Computed substitution energy, distance to the site's neighbours, maximum atomic spin moment and gap between filled and empty levels for nitrogen-doped crystals that contain oxygen

Using Quantum ESPRESSO, the substitution energy, distance to the site's neighbours, maximum atomic spin moment and gap between filled and empty levels of 12 nitrogen-doped crystals that contain oxygen were calculated with PBEsol. The results are tabulated below.

```
crystal      crystal structure                     defect  substitution energy (eV)  mean distance to neighbours (Å)  max. spin moment of an atom (μB)  gap between filled and empty levels (eV)
HfTi3O8                   C222  N-doped, cell of 36 atoms                     5.044                            2.053                              0.53                                      0.79
TiSi3O8                   Immm  N-doped, cell of 36 atoms                     4.828                            1.858                              0.53                                      0.71
KLaTi2O6                  Pmm2  N-doped, cell of 40 atoms                     5.181                            2.005                              0.53                                      0.23
ZrSO                     P2_13  N-doped, cell of 24 atoms                     3.206                            2.804                              0.52                                      0.11
YTaO4                     P2_1  N-doped, cell of 24 atoms                     5.070                            2.335                              0.50                                      0.68
LaTa3O9                   C2/m  N-doped, cell of 26 atoms                     5.380                            1.963                              0.50                                      0.12
ScZnGaO4                   R3m  N-doped, cell of 28 atoms                     5.438                            2.113                              0.47                                      0.00
MgZn2O3                   P3m1  N-doped, cell of 24 atoms                     5.607                            1.992                              0.47                                      0.00
BaCaTi2O6                 Amm2  N-doped, cell of 30 atoms                     5.220                            1.914                              0.46                                      0.00
Ba3Sr3P4O16               C2/m  N-doped, cell of 26 atoms                     5.230                            1.626                              0.45                                      0.42
ZnO                   P4_2/mnm  N-doped, cell of 32 atoms                     4.434                            1.928                              0.29                                      0.00
ZnHgO2                    P3m1  N-doped, cell of 36 atoms                     3.745                            1.999                              0.16                                      0.00
```

Where the gap between filled and empty levels is larger, the maximum atomic spin moment is usually larger too. One exception is given by N-doped Ba3Sr3P4O16 and N-doped ZrSO, with values of gap between filled and empty levels of 0.42 eV and 0.11 eV and values of maximum atomic spin moment of 0.45 μB and 0.52 μB. Here the crystal with the larger gap between filled and empty levels, N-doped Ba3Sr3P4O16, has the smaller maximum atomic spin moment.

Defect energies are given for neutral defects, with atoms exchanged with the pure elements.